# Results for point defects in crystals that contain aluminium: change in volume per atom, distance to the site's neighbours and substitution energy

For each of 9 point defects in crystals that contain aluminium, the workflow calculated the change in volume per atom, distance to the site's neighbours and substitution energy with SevenNet-l3i5, using SevenNet. The results are collected in the following table.

| crystal | crystal structure | defect | change in volume (%) | mean distance to neighbours (Å) | substitution energy (eV) |
|---|---|---|---|---|---|
| AlRe2 | I4/mmm | Ti-doped, cell of 27 atoms | 0.60 | 2.8538 | -0.71 |
| Al2Ga4SbAs5 | P3m1 | Te-doped, cell of 36 atoms | 1.50 | 2.7235 | 0.23 |
| NaAlTeS | Pmm2 | As-doped, cell of 32 atoms | -2.49 | 2.4799 | 0.36 |
| AlP | zinc blende | As-doped, cell of 32 atoms | 0.71 | 2.4694 | 0.28 |
| Ti2AlN | P6_3/mmc | Se-doped, cell of 32 atoms | 4.82 | 2.3758 | 3.50 |
| AlAs | wurtzite | Be-doped, cell of 36 atoms | -1.55 | 2.3218 | 0.67 |
| ZrHfAl4C5 | R3m | N-doped, cell of 33 atoms | -0.92 | 2.0545 | -3.02 |
| ScAlInN3 | P3m1 | Zn-doped, cell of 36 atoms | -1.68 | 2.0258 | 0.63 |
| Al3InN4 | P3m1 | Zn-doped, cell of 32 atoms | -2.23 | 2.0190 | 0.18 |

Of the crystals in the table, Se-doped Ti2AlN has the highest substitution energy, at 3.50 eV, and N-doped ZrHfAl4C5 the lowest substitution energy, at -3.02 eV. The distance to the site's neighbours gives little indication of the substitution energy here, since the two do not follow each other in any clear way.

The workflow considers neutral defects only, with energies for atoms taken from or given to the pure elements.